## Net spin moment per atom and density of states near the Fermi level of films with (101) faces

This table contains calculated values of net spin moment per atom and density of states near the Fermi level for 8 films with (101) faces. All calculations were done in the unnamed plane-wave code using r2SCAN. The crystal structures had been relaxed with PBE before these calculations.

```
crystal,crystal structure,film,net moment per atom (μB),DOS within 0.2 eV of the Fermi level (states/eV per atom)
LaMn2Si2(101),I4/mmm,11.3 Å,1.198,0.6
FeNi(101),P4/mmm,4.1 Å,1.906,0.9
Cu3SeO2(101),–,"8 Å, Se at the surface",0.106,0.3
NiPt(101),P4/mmm,8.7 Å,0.711,0.8
Cu3SO2(101),–,"8 Å, S at the surface",0.118,0.3
Fe3Ni5Ru2(101),–,"10 Å, Ru at the surface",1.408,0.7
KFe2As2(101),I4/mmm,7.2 Å,1.063,0.6
CrSb2(101),I4/mcm,10.8 Å,1.045,0.6
```

With 1.906 μB, FeNi(101) has the largest net spin moment per atom in the table, while Cu3SeO2(101) has the smallest, 0.106 μB. A higher density of states near the Fermi level usually goes together with a larger net spin moment per atom in this table. This does not hold for NiPt(101) and LaMn2Si2(101): NiPt(101) has the higher density of states near the Fermi level of the two, 0.8 states/eV per atom compared with 0.6 states/eV per atom, while its net spin moment per atom of 0.711 μB is smaller than the 1.198 μB of LaMn2Si2(101).